Degree of spin polarisation near the Fermi level, net spin moment per atom and formation energy computed for crystals of four elements

The table lists degree of spin polarisation near the Fermi level, net spin moment per atom and formation energy for 10 crystals of four elements, calculated with PBEsol in VASP.

```json
[
  {"crystal": "SrLiMnAs2 (I-4m2)", "degree of spin polarisation (%)": 14.6, "net moment per atom (μB)": 0.753, "formation energy (eV/atom)": -0.6777},
  {"crystal": "CdCu2SnO4 (Imm2)", "degree of spin polarisation (%)": 16.0, "net moment per atom (μB)": 0.084, "formation energy (eV/atom)": -0.7373},
  {"crystal": "MnAgPtPb (F-43m)", "degree of spin polarisation (%)": 22.8, "net moment per atom (μB)": 1.067, "formation energy (eV/atom)": 0.1199},
  {"crystal": "Mn3Pd3AsP2 (P-6)", "degree of spin polarisation (%)": 23.6, "net moment per atom (μB)": 1.083, "formation energy (eV/atom)": -0.3357},
  {"crystal": "TaAlCo5Ru (Pmm2)", "degree of spin polarisation (%)": 23.6, "net moment per atom (μB)": 0.174, "formation energy (eV/atom)": -0.1961},
  {"crystal": "RbMn2AsSe (I-4m2)", "degree of spin polarisation (%)": 24.4, "net moment per atom (μB)": 1.680, "formation energy (eV/atom)": -0.0191},
  {"crystal": "ScZrVMn (Pmmm)", "degree of spin polarisation (%)": 34.8, "net moment per atom (μB)": 1.037, "formation energy (eV/atom)": 0.2002},
  {"crystal": "Fe3CoNiPd (Amm2)", "degree of spin polarisation (%)": 55.3, "net moment per atom (μB)": 1.728, "formation energy (eV/atom)": 0.0184},
  {"crystal": "CsCuBrCl2 (Cmcm)", "degree of spin polarisation (%)": 80.4, "net moment per atom (μB)": 0.195, "formation energy (eV/atom)": -1.1157},
  {"crystal": "TiAl2BiO6 (R32)", "degree of spin polarisation (%)": 99.7, "net moment per atom (μB)": 0.100, "formation energy (eV/atom)": -2.4393}
]
```

Crystals with a higher formation energy mostly have a larger net spin moment per atom as well. Counterexample: ScZrVMn, formation energy 0.2002 eV/atom, net spin moment per atom 1.037 μB, against RbMn2AsSe, formation energy -0.0191 eV/atom, net spin moment per atom 1.680 μB. The formation energy is higher for ScZrVMn, the net spin moment per atom smaller. 5 entries contain manganese. Their net spin moment per atom averages 1.124 μB, compared with 0.456 μB for the others.